For 6 crystals that contain gallium I computed the band gap and effective hole mass with MS2. The calculations were carried out in VASP 6.6.1, and the table summarizes the results. For the geometries, I used structures relaxed beforehand with a different method, PBEsol. The mean atomic mass is given for reference and comes from the chemical formula, not from any calculation.

```
crystal	structure	mean atomic mass (u)	band gap (eV)	hole mass (mₑ)
Al7GaSb4As4	Cm	65.3	0.806	0.257
AlGaInP3	Imm2	50.7	1.837	0.277
Y5GaN6	P-6m2	49.9	1.193	0.325
Sc2GaIn2N5	Cm	45.9	1.836	0.473
Sc2AlGaO6	R3	28.3	4.883	1.570
LaGa2BiO6	P-3m1	58.3	2.311	2.518
```

The effective hole mass and the band gap broadly go together in this table. A larger effective hole mass usually comes with a larger band gap. The trend breaks down for Y5GaN6 relative to AlGaInP3. Its effective hole mass is larger, at 0.325 mₑ against 0.277 mₑ, but its band gap is smaller, at 1.193 eV against 1.837 eV. I find the largest effective hole mass for LaGa2BiO6 (2.518 mₑ) and the smallest effective hole mass for Al7GaSb4As4 (0.257 mₑ).